### Results for films that contain titanium: mean nearest-neighbour distance and work function

Here we collect 7 films that contain titanium and their mean nearest-neighbour distance and work function. Every value was calculated with PBEsol, using the unnamed code.

```
crystal             crystal structure                     film  mean nearest-neighbour distance (Å)  work function (eV)
TiCoGe(10-10)                   P-62m                   21.1 Å                               2.4287               4.053
HfTiSi2(100)                   Pmn2_1                    3.7 Å                               2.5103               4.209
TiSiGe(001)                      C2/c                   10.8 Å                               2.5458               3.962
TiAlCu2(110)                  Heusler                    4.2 Å                               2.5246               4.420
TiTaNb2Ru4(010)                     –  12 Å, Ti at the surface                               2.6135               3.732
Ti4MoN5(100)                     C2/m                   17.2 Å                               2.0291               4.099
Ti10Ta5Bi3As2(110)                  –  12 Å, As at the surface                               2.7612               4.167
```

Of all crystals in the table, TiAlCu2(110) has the largest work function (4.420 eV) and TiTaNb2Ru4(010) the smallest work function (3.732 eV). There is no clear pattern linking the mean nearest-neighbour distance to the work function in this table.